## Crystals of two elements: volume per atom and density of states near the Fermi level

This table contains the volume per atom and density of states near the Fermi level of 19 crystals of two elements. All values were obtained from calculations with LAK in VASP.

| crystal | structure | volume per atom (Å³) | DOS within 0.2 eV of the Fermi level (states/eV per atom) |
|---|---|---|---|
| LaAl2 | cubic Laves | 22.964 | 0.567 |
| CaSi2 | R-3m | 21.966 | 0.127 |
| TiRh | CsCl type | 15.426 | 1.433 |
| Al5Mo3 | P4/mmm | 15.424 | 0.570 |
| NaAs | P4/mmm | 19.700 | 0.259 |
| Si3Sn | Fm-3m | 17.604 | 0.488 |
| VAu | P4/nmm | 16.362 | 0.662 |
| YAl2 | cubic Laves | 20.432 | 0.535 |
| AlNi3 | Cu3Au type | 11.456 | 0.441 |
| NbAu2 | P6/mmm | 18.083 | 0.293 |
| CdTe | rock salt | 30.163 | 0.310 |
| HfC | rock salt | 12.670 | 0.108 |
| CoNi3 | Cu3Au type | 11.206 | 1.428 |
| BeNi | CsCl type | 8.919 | 0.447 |
| WO2 | rutile | 11.241 | 0.323 |
| TaAl | WC type | 17.477 | 0.389 |
| HfPt2 | I4/mmm | 17.800 | 0.447 |
| WMo3 | Immm | 16.369 | 0.488 |
| Cu3Pd | Cu3Au type | 13.263 | 0.350 |

Within this table, the volume per atom and the density of states near the Fermi level show no clear relation to each other.